Copper vacancies: maximum shift of a host atom, maximum gap near the Fermi level and defect formation energy

For 10 copper vacancies, the table gives maximum shift of a host atom, maximum gap near the Fermi level and defect formation energy. The values come from PBEsol calculations that I run in VASP 6.6.1.

| crystal | crystal structure | defect | max. shift of a host atom (Å) | max. gap near the Fermi level (eV) | defect formation energy (eV) |
|---|---|---|---|---|---|
| LaCuO2 | R-3m | Cu vacancy, cell of 31 atoms | 0.194 | 2.5 | 1.5 |
| Na3CuO2 | Ibam | Cu vacancy, cell of 23 atoms | 0.426 | 1.6 | 1.5 |
| AlInCu2O4 | P2/m | Cu vacancy (site 1 of 2), cell of 31 atoms | 0.236 | 1.4 | 1.0 |
| Cu8SO3 | P-42m | Cu vacancy (next to 2 O), cell of 23 atoms | 0.340 | 0.8 | 0.6 |
| LiIn2CuSe4 | I-4 | Cu vacancy, cell of 31 atoms | 0.152 | 0.7 | 0.9 |
| InCuO2 | P6_3/mmc | Cu vacancy, cell of 31 atoms | 0.167 | 0.7 | 1.3 |
| Cu2AuI3 | P3m1 | Cu vacancy (site 2 of 4), cell of 35 atoms | 0.845 | 0.6 | -0.2 |
| Cu2O | P4_2/nnm | Cu vacancy, +0.8% biaxial strain in the (001) plane, cell of 23 atoms | 0.148 | 0.6 | 0.5 |
| Cu7AgO4 | P2/m | Cu vacancy (site 4 of 4), cell of 23 atoms | 0.163 | 0.6 | 0.8 |
| NaCuSe | P4/nmm | Cu vacancy, cell of 23 atoms | 0.146 | 0.3 | -0.1 |

The defect formation energy and the maximum gap near the Fermi level mostly go together. A higher defect formation energy usually comes with a larger maximum gap near the Fermi level. Compare the Cu vacancy in LiIn2CuSe4 with the Cu vacancy in Cu8SO3. The defect formation energy is 0.9 eV for the Cu vacancy in LiIn2CuSe4 and 0.6 eV for the Cu vacancy in Cu8SO3. The maximum gap near the Fermi level is 0.7 eV and 0.8 eV. So the Cu vacancy in LiIn2CuSe4 has the higher defect formation energy and yet the smaller maximum gap near the Fermi level. Averaged over the crystals that contain oxygen, 7 in all, the defect formation energy is 1.0 eV. For the rest it is 0.2 eV. The defect energies are for neutral defects, with atoms exchanged with the pure elements.